### Table of bulk modulus, Poisson's ratio, formation energy and shear modulus for crystals of space group Amm2

The table below lists the bulk modulus, Poisson's ratio, formation energy and shear modulus of 12 crystals of space group Amm2, all of which I calculated with PET-OMat-S in UPET.

```
crystal      bulk modulus (GPa)  Poisson's ratio  formation energy (eV/atom)  shear modulus (GPa)
Ta2V3CN4                 331.07           0.2232                       -0.98                  225
RhRu11                   292.58           0.2521                        0.00                  174
Ti3Ta2VN6                290.18           0.2898                       -1.40                  142
Hf3Ti2NbN6               257.70           0.2824                       -1.61                  131
Al5CoPt3Ru               182.02           0.3518                       -0.85                   60
YIrC2                    169.98           0.3093                       -0.35                   74
Fe4NiCu2Pt               163.96           0.3227                        0.00                   66
Pd5RuGe3                 155.31           0.3907                       -0.42                   37
Pd5PtGe3                 151.26           0.3889                       -0.52                   36
La2Ni4Si3Ge              112.90           0.2991                       -0.76                   52
GaInB6Sb8                 75.09           0.2431                        0.39                   47
Al3GaSb2As2               55.38           0.2521                       -0.26                   33
```

A higher shear modulus mostly goes with a higher bulk modulus in this table. Compare La2Ni4Si3Ge and Pd5RuGe3. Although the shear modulus of La2Ni4Si3Ge (52 GPa) is higher than that of Pd5RuGe3 (37 GPa), the bulk modulus of La2Ni4Si3Ge (112.90 GPa) is lower than that of Pd5RuGe3 (155.31 GPa).